For 7 crystals of three elements, the following table gives the volumes per atom. These values come from calculations with SevenNet-l3i5, carried out in SevenNet 0.13.0. The mean atomic mass requires no calculation of the crystal at all, since it follows from the formula.

```
crystal	volume per atom (Å³)	mean atomic mass (u)
AuHgSn8 (C222)	27.566	134.72
HfWN2 (P-6m2)	11.276	97.59
ZrHf3N4 (R-3m)	11.831	85.34
Ga2CdSe4 (spinel)	24.430	81.11
Ba3Zr2O7 (I4/mmm)	16.667	58.87
Li2PdO2 (Immm)	10.780	30.46
NiCN2 (Cmcm)	9.778	24.68
```

The volume per atom ranges from 9.778 Å³ for NiCN2 up to 27.566 Å³ for AuHgSn8, so these two crystals mark the smallest and the largest volume per atom in the table. The table suggests that the mean atomic mass follows the volume per atom in the same direction, so that a larger volume per atom generally goes along with a higher mean atomic mass. Compare Ga2CdSe4 with HfWN2: Ga2CdSe4 has the larger volume per atom, 24.430 Å³ against 11.276 Å³, while its mean atomic mass of 81.11 u is lower than the 97.59 u of HfWN2.